### Crystals of space group Pmma that contain sulfur: calculated formation energy, lattice parameter a and lattice parameter b

We calculated the formation energy, lattice parameter a and lattice parameter b of 7 crystals of space group Pmma that contain sulfur with PBE+D3(BJ) as implemented in GPAW 26.7.0, and the table that follows reports the values obtained.

```
crystal	formation energy (eV/atom)	a (Å)	b (Å)
WMoS4	-0.994	12.10	3.1514
ReMoS4	-0.725	12.05	3.1066
TaWS4	-1.065	11.99	3.2320
HfWS4	-1.113	11.98	3.2905
NbWS4	-1.069	11.95	3.2290
NbMoS4	-1.093	11.86	3.2316
WSnS4	-0.434	11.15	3.3468
```

The calculated lattice parameter a reaches its largest value for WMoS4, namely 12.10 Å, and its smallest for WSnS4, namely 11.15 Å. The lattice parameter a and the lattice parameter b broadly move in opposite directions, so that crystals whose lattice parameter a is larger usually have a smaller lattice parameter b. One pair that departs from this trend is TaWS4 and NbWS4. Although the lattice parameter a of TaWS4 is larger (11.99 Å compared with 11.95 Å), its lattice parameter b of 3.2320 Å is larger than the 3.2290 Å found for NbWS4.